# Computed mean nearest-neighbour distance, work function and surface energy for films with (10-10) faces

Listed below are 6 films with (10-10) faces with their mean nearest-neighbour distance, work function and surface energy, all calculated with PBE using Quantum ESPRESSO 7.5.

```
crystal         crystal structure    film  mean nearest-neighbour distance (Å)  work function (eV)  surface energy (J/m²)
Al(10-10)                P6_3/mmc   7.4 Å                                 2.84               4.107                  0.838
LiAg(10-10)             NiAs type  10.2 Å                                 2.73               3.381                  0.656
Al3Pt2(10-10)               P-3m1   3.7 Å                                 2.48               4.570                  1.848
Zr2BC(10-10)                 R-3m   4.8 Å                                 2.16               3.495                  2.494
Ti2O(10-10)             CdI2 type   7.7 Å                                 2.06               3.604                  2.596
Al2InN3(10-10)              P-3m1   5.2 Å                                 1.90               3.823                  2.602
```

A larger mean nearest-neighbour distance mostly goes with a lower surface energy in this table. An exception appears when Al(10-10) is compared with LiAg(10-10). With a mean nearest-neighbour distance of 2.84 Å against 2.73 Å, Al(10-10) has the larger mean nearest-neighbour distance, while its surface energy (0.838 J/m²) is higher than that of LiAg(10-10) (0.656 J/m²). The highest surface energy in the table belongs to Al2InN3(10-10), at 2.602 J/m², and the lowest to LiAg(10-10), at 0.656 J/m².